# Films with (100) faces: minimum direct gap and ionisation energy

For 15 films with (100) faces, we calculated the minimum direct gap and ionisation energy with revPBE, using SIESTA 5.4.2. The results are collected in the table that follows. The atomic positions and cell shapes come from an earlier relaxation with PBE, a different method from the one used for the values themselves.

| crystal | crystal structure | film | minimum direct gap (eV) | ionisation energy (eV) |
|---|---|---|---|---|
| ZrHfO4(100) | I-4m2 | 4.0 Å | 4.7 | 7.1 |
| ZrO2(100) | Pca2_1 | 5.3 Å | 3.8 | 6.9 |
| NbAlO4(100) | C2/m | 17.5 Å | 3.2 | 7.4 |
| SiGeN2O(100) | P2_1 | 9.7 Å | 3.0 | 6.6 |
| AlGaO3(100) | C2/m | 20.9 Å | 2.8 | 6.8 |
| Zn2CdSeS2(100) | Imm2 | 4.0 Å | 2.8 | 5.6 |
| HfO2(100) | P4_2/nmc | 5.4 Å | 2.7 | 4.5 |
| SrZrTiPbO6(100) | I-4 | 11.4 Å | 2.6 | 5.5 |
| Al4GaAs2P3(100) | Imm2 | 4.0 Å | 2.2 | 5.6 |
| ZnSiO3(100) | C2/m | 5.0 Å | 2.2 | 6.3 |
| Al2GaAs3(100) | I-4m2 | 8.1 Å | 1.7 | 5.0 |
| TaVO5(100) | Pmn2_1 | 9.4 Å | 1.7 | 6.2 |
| TiWO5(100) | Pmn2_1 | 9.5 Å | 1.6 | 6.3 |
| YSc4N5(100) | C2/m | 9.4 Å | 0.7 | 3.3 |
| Ga5Sb4As(100) | I-4m2 | 8.7 Å | 0.6 | 4.4 |

No crystal here exceeds ZrHfO4(100) in minimum direct gap, which reaches 4.7 eV, and none falls below Ga5Sb4As(100), at 0.6 eV. The minimum direct gap and the ionisation energy are broadly linked, in that crystals with a larger minimum direct gap mostly show a higher ionisation energy. The tendency does not hold everywhere. Compared with TiWO5(100), HfO2(100) has a larger minimum direct gap (2.7 eV against 1.6 eV) but a lower ionisation energy (4.5 eV against 6.3 eV). Zn2CdSeS2(100) and ZnSiO3(100) also go against the trend. Although Zn2CdSeS2(100) has the larger minimum direct gap of the two (2.8 eV versus 2.2 eV), the ionisation energy of Zn2CdSeS2(100) is lower: 5.6 eV, compared with 6.3 eV for ZnSiO3(100). If we separate the 3 crystals that contain zirconium from the rest, the mean minimum direct gap comes to 3.7 eV for that group and 2.1 eV for the others.